### Films that contain tellurium: ionisation energy, electron affinity and band gap

The ionisation energy, electron affinity and band gap of 10 films that contain tellurium were calculated with MS2 in VASP 6.6.1, and the results are collected in the following table. All values refer to crystal structures that had been relaxed with PBEsol in an earlier step.

| crystal | crystal structure | film | ionisation energy (eV) | electron affinity (eV) | band gap (eV) |
|---|---|---|---|---|---|
| K4TeC4S3N4(010) | – | 13 Å, Te at the surface | 5.734 | 1.694 | 4.04 |
| Sb4Te5Se(010) | C2/m | 4.2 Å | 5.023 | 3.662 | 1.36 |
| CdTe(110) | – | 14 Å, Te at the surface | 5.366 | 3.847 | 1.52 |
| GePb4Te4Se(11-20) | R3m | 8.8 Å | 4.774 | 3.952 | 0.82 |
| NaSbTe2(11-20) | R-3m | 10.9 Å | 4.556 | 3.970 | 0.59 |
| LiSbTe2(11-20) | R-3m | 8.5 Å | 4.710 | 4.027 | 0.68 |
| InTe(101) | I4/mcm | 5.4 Å | 4.718 | 4.078 | 0.64 |
| Cd3Te2Se(110) | – | 14 Å, Se at the surface | 5.469 | 4.178 | 1.29 |
| Cd3TeSe2(10-10) | – | 11 Å, Te at the surface | 5.189 | 4.192 | 1.00 |
| TeSe(100) | C2 | 22.3 Å | 5.230 | 4.810 | 0.42 |

Band gap and electron affinity are negatively correlated in this set: crystals whose band gap is larger mostly have a smaller electron affinity. This does not apply to every pair. Cd3TeSe2(10-10) has a larger band gap than NaSbTe2(11-20) (1.00 eV and 0.59 eV) and nevertheless a larger electron affinity (4.192 eV and 3.970 eV). No crystal in the table exceeds the electron affinity of TeSe(100) (4.810 eV), and none falls below that of K4TeC4S3N4(010) (1.694 eV).